Computed minimum optical phonon frequency, volume per atom and maximum zone-centre phonon frequency without LO shift of selected crystals that contain platinum

Calculations with MEAM in LAMMPS provide the minimum optical phonon frequency, volume per atom and maximum zone-centre phonon frequency without LO shift of the 17 crystals that contain platinum compiled below.

```
crystal,structure,min. optical phonon at Γ (cm⁻¹),volume per atom (Å³),"max. phonon at Γ, no LO shift (cm⁻¹)"
Al2Pt,antifluorite,346.8,17.620,400.26
PtMo,WC type,88.9,15.055,352.17
PtMo,Pmma,79.9,14.806,338.28
VPt,Pmma,88.4,14.040,334.49
Ni5Pt,C2/m,99.6,11.738,284.31
V8Pt,I4/mmm,96.0,14.008,271.90
Ni4Pt3,C2/m,95.4,12.825,244.90
NiPt,P4/mmm,184.1,12.994,240.43
Ni3Pt5,Cmm2,93.0,13.625,227.67
CoPt,C2/m,105.7,13.494,227.62
FePt,P4/mmm,172.7,13.149,223.64
CoPt,WC type,130.3,13.632,213.10
NiPt3,Cu3Au type,125.8,14.079,210.72
Cu3Pt2,R-3m,55.3,13.436,210.22
CoPt7,Fm-3m,89.4,14.710,198.33
CuPt3,Pmmm,87.9,14.407,185.64
CuPt,P4/mmm,148.5,13.503,185.59
```

Sorting the crystals by minimum optical phonon frequency does not produce any clear ordering in volume per atom. With 346.8 cm⁻¹, Al2Pt shows the highest minimum optical phonon frequency of the crystals listed, whereas Cu3Pt2 shows the lowest minimum optical phonon frequency, 55.3 cm⁻¹.